For 6 films with (001) faces we compute the ionisation energy, electron affinity and band gap with r2SCAN+D3(BJ), using GPAW, and collect the results in the table below. Before these calculations, we relax the crystal structures with PBE.

```
crystal         crystal structure                    film  ionisation energy (eV)  electron affinity (eV)  band gap (eV)
Li2InCuP2(001)                  –  7 Å, Li at the surface                    3.52                   2.554           0.97
GeO2(001)                    Pbcn                   9.7 Å                    7.93                   5.158           2.77
Li2CO3(001)                  C2/c                  11.5 Å                    6.42                   0.654           5.77
GaN(001)                rock salt                   8.5 Å                    4.90                   4.311           0.59
Hg(001)                       bcc                   3.8 Å                    5.56                   3.293           2.27
Na2InCuP2(001)                  –  7 Å, Na at the surface                    2.25                   1.790           0.46
```

The ionisation energy spans a range from 2.25 eV for Na2InCuP2(001) to 7.93 eV for GeO2(001). The ionisation energy and the band gap largely move together: where the ionisation energy is higher, the band gap is usually larger too. GeO2(001) and Li2CO3(001) depart from the trend. With an ionisation energy of 7.93 eV, GeO2(001) exceeds Li2CO3(001) (6.42 eV), yet the band gap of GeO2(001), 2.77 eV, is smaller than that of Li2CO3(001), 5.77 eV.